Films with (100) faces and their ionisation energy, electron affinity and band gap

For 7 films with (100) faces, this entry gives ionisation energy, electron affinity and band gap as obtained from PBEsol calculations in Quantum ESPRESSO 7.5. The crystal structures had been relaxed with PBE before these calculations.

<table>
<tr><th>crystal</th><th>crystal structure</th><th>film</th><th>ionisation energy (eV)</th><th>electron affinity (eV)</th><th>band gap (eV)</th></tr>
<tr><td>YTaO4(100)</td><td>I-4m2</td><td>4.0 Å</td><td>7.1</td><td>2.7</td><td>4.35</td></tr>
<tr><td>Si3S2O4(100)</td><td>–</td><td>8 Å, S at the surface</td><td>6.6</td><td>2.2</td><td>4.46</td></tr>
<tr><td>Hf2SO3(100)</td><td>–</td><td>10 Å, S at the surface</td><td>6.6</td><td>4.6</td><td>1.97</td></tr>
<tr><td>ZrO2(100)</td><td>P4_2/nmc</td><td>7.2 Å</td><td>6.1</td><td>2.5</td><td>3.54</td></tr>
<tr><td>Nb2O5(100)</td><td>C2/m</td><td>12.9 Å</td><td>5.9</td><td>4.3</td><td>1.58</td></tr>
<tr><td>HfO2(100)</td><td>P4_2/nmc</td><td>19.7 Å</td><td>5.8</td><td>1.9</td><td>3.85</td></tr>
<tr><td>Ge3Sn(100)</td><td>Pmn2_1</td><td>8.4 Å, H-capped</td><td>4.7</td><td>3.6</td><td>1.14</td></tr>
</table>

In this set the electron affinity is largest for Hf2SO3(100) (4.6 eV) and smallest for HfO2(100) (1.9 eV). The band gap and the electron affinity mostly move in opposite directions in this table. Compared with Ge3Sn(100), Hf2SO3(100) has a larger band gap, 1.97 eV against 1.14 eV. Even so, its electron affinity of 4.6 eV is larger than that of Ge3Sn(100), 3.6 eV.